**Elemental crystals, calculated density of states near the Fermi level, density of states at the Fermi level and volume per atom**

The density of states near the Fermi level, density of states at the Fermi level and volume per atom of 7 elemental crystals were calculated with PBE, using Quantum ESPRESSO, and are given in the table.

| crystal | structure | DOS within 0.2 eV of the Fermi level (states/eV per atom) | DOS at the Fermi level (states/eV per atom) | volume per atom (Å³) |
|---|---|---|---|---|
| Sn | P6_3/mmc | 0.05 | 0.036 | 36.7 |
| In | bcc | 0.48 | 0.470 | 27.8 |
| Sb | Pm-3m | 0.50 | 0.492 | 30.1 |
| Mo | bcc | 0.62 | 0.603 | 15.8 |
| Sb | fcc | 0.72 | 0.724 | 27.5 |
| Ru | fcc | 1.11 | 1.110 | 13.8 |
| Mo | hcp | 1.32 | 1.293 | 16.1 |

Volume per atom is largest for Sn (36.7 Å³) and smallest for Ru (13.8 Å³). Density of states at the Fermi level tends to be lower where volume per atom is larger. One exception: the volume per atom of Sb (Pm-3m) is larger than that of In, 30.1 Å³ against 27.8 Å³, yet its density of states at the Fermi level, 0.492 states/eV per atom, is higher than 0.470 states/eV per atom.